**Density of states near the Fermi level and defect formation energy of nickel vacancies in crystals that contain silicon**

This table shows the density of states near the Fermi level and defect formation energy of 8 nickel vacancies in crystals that contain silicon. None of the values is measured: all were calculated in GPAW with PBE.

| crystal | crystal structure | defect | DOS within 0.4 eV of the Fermi level (states/eV per atom) | defect formation energy (eV) |
|---|---|---|---|---|
| TiNiSi2 | P4/mmm | Ni vacancy, cell of 31 atoms | 0.5 | 0.9 |
| Co3NiSi4 | R3 | Ni vacancy, cell of 31 atoms | 0.4 | 1.1 |
| NiSi2 | fluorite | Ni vacancy, cell of 23 atoms | 0.3 | 1.2 |
| NiRuSi4 | P4/mmm | Ni vacancy, cell of 23 atoms | 0.4 | 2.3 |
| CoNi3Si8 | R-3m | Ni vacancy (site 1 of 2), cell of 35 atoms | 0.3 | 2.4 |
| Co2NiSi6 | P-3m1 | Ni vacancy, cell of 35 atoms | 0.3 | 2.4 |
| CoNi2Si6 | P-3m1 | Ni vacancy, cell of 35 atoms | 0.3 | 2.4 |
| CoNiSi4 | I4_1/amd | Ni vacancy, cell of 23 atoms | 0.2 | 2.5 |

The density of states near the Fermi level and the defect formation energy tend to move in opposite directions: where the density of states near the Fermi level is higher, the defect formation energy is mostly lower. An exception is the Ni vacancy in NiRuSi4. Its density of states near the Fermi level (0.4 states/eV per atom) is higher than that of the Ni vacancy in NiSi2 (0.3 states/eV per atom), while its defect formation energy (2.3 eV) is higher than that of the Ni vacancy in NiSi2 (1.2 eV). These energies describe neutral defects, where any added or removed atoms are exchanged with the pure elements.